For each of 12 crystals of space group P6_3/mmc, the table gives the density and volume per atom, computed with PBEsol using the VASP 6.6.1 code.

| crystal | density (g/cm³) | volume per atom (Å³) |
|---|---|---|
| YAl3NiPd | 5.648 | 16.4 |
| Na2S | 2.167 | 19.9 |
| NdCdAu | 11.136 | 22.5 |
| Ga2O3 | 6.056 | 10.3 |
| ScRu2 | 8.632 | 15.8 |
| BaAgP | 6.109 | 25.0 |
| BaInBi | 7.043 | 36.2 |
| Ga2Sn | 6.805 | 21.0 |
| Nb4SiC3 | 7.344 | 12.3 |
| Li2Pt | 8.800 | 13.1 |
| Cu3As | 8.181 | 13.5 |
| PbTiO3 | 8.068 | 12.5 |

The density spans the range from 2.167 g/cm³ for Na2S to 11.136 g/cm³ for NdCdAu. As far as this table goes, the density and the volume per atom seem to be unrelated. Density follows directly from two numbers: the mean atomic mass and the volume per atom. Dividing the first, in u, by the second, in Å³, and multiplying by 1.6605 gives the density in g/cm³. A similar density need not mean a similar volume per atom. Ga2O3 and BaAgP are all but level on density, at 6.056 g/cm³ and 6.109 g/cm³, but their volume per atom comes to 10.3 Å³ and 25.0 Å³ respectively.